## Results for crystals that contain silver: volume per atom and density

The table below lists the volume per atom and density of 13 crystals that contain silver, calculated with revPBE in SIESTA. The mean atomic mass needs no calculation, since it follows from the formula alone.

```
crystal      structure  volume per atom (Å³)  density (g/cm³)  mean atomic mass (u)
Li2AlAgN2       Pmn2_1                11.199            4.368                 29.46
Na2AgSbO4        P-6m2                16.348            4.312                 42.45
TiAg            P4/nmm                17.569            7.360                 77.87
LiAg3         P6_3/mmc                17.488            7.847                 82.64
ZnAg         CsCl type                16.527            8.704                 86.62
Cu2AgSn         P2_1/m                16.822            8.728                 88.42
Ag2PbO2           C2/c                19.799            7.631                 90.99
AgBiS2            R-3m                23.509            6.727                 95.24
SrAg4As2          R-3m                22.417            7.079                 95.56
Ni3Cu2AgBi2       Pmm2                16.480           10.442                103.63
AlAgPtRu         F-43m                15.505           11.540                107.75
InAg3            P-6m2                20.421            8.913                109.61
AgPt              R-3m                16.812           14.961                151.48
```

Of the crystals in the table, AgPt has the highest density (14.961 g/cm³) and Na2AgSbO4 the lowest density (4.312 g/cm³). If the crystals are compared in pairs, the one with the higher density usually also has the higher mean atomic mass. LiAg3 and AgBiS2 go against this tendency. The density is higher for LiAg3 (7.847 g/cm³) than for AgBiS2 (6.727 g/cm³), whereas the mean atomic mass of LiAg3, 82.64 u, is lower than that of AgBiS2, 95.24 u. Why is AgBiS2 less dense than LiAg3 despite its heavier atoms? Its atoms occupy more room, 23.509 Å³ per atom compared with 17.488 Å³, and density is the mean atomic mass divided by the volume per atom.